**Crystals of four elements: densities of states near the Fermi level**

The workflow computed densities of states near the Fermi level for 10 crystals of four elements. It used PW91 as the method and FLEUR as the program. The results are collected in the following table. The crystal structures were relaxed beforehand with PBEsol. Mean atomic masses are taken from the chemical formulas. They are not outputs of the calculations.

```
crystal	structure	mean atomic mass (u)	DOS within 0.2 eV of the Fermi level (states/eV per atom)
LaGaInNi	Cmmm	96	0.75
NiCuAgSn	Pmm2	87	0.41
ZrHf2WN4	P2/m	86	0.30
NaSn2AsBr2	P-6m2	83	0.12
Zr2HfC2N	P3m1	66	0.17
ZrHfCo4Si4	Cmmm	62	0.50
InBAsP	Pmm2	58	0.26
Ti3NbSi3Ge	Pm	49	0.58
Y2NiSiS6	P4/mmm	46	0.35
ZrTi2VN4	P2/m	37	0.42
```

For LaGaInNi, the density of states near the Fermi level is 0.75 states/eV per atom. No other crystal in the table reaches this value. At the other end, NaSn2AsBr2 has the lowest density of states near the Fermi level, 0.12 states/eV per atom. No clear tendency links the mean atomic mass to the density of states near the Fermi level in these data. Consider the 3 crystals that contain nickel. Their density of states near the Fermi level averages 0.50 states/eV per atom. The remaining crystals average 0.34 states/eV per atom.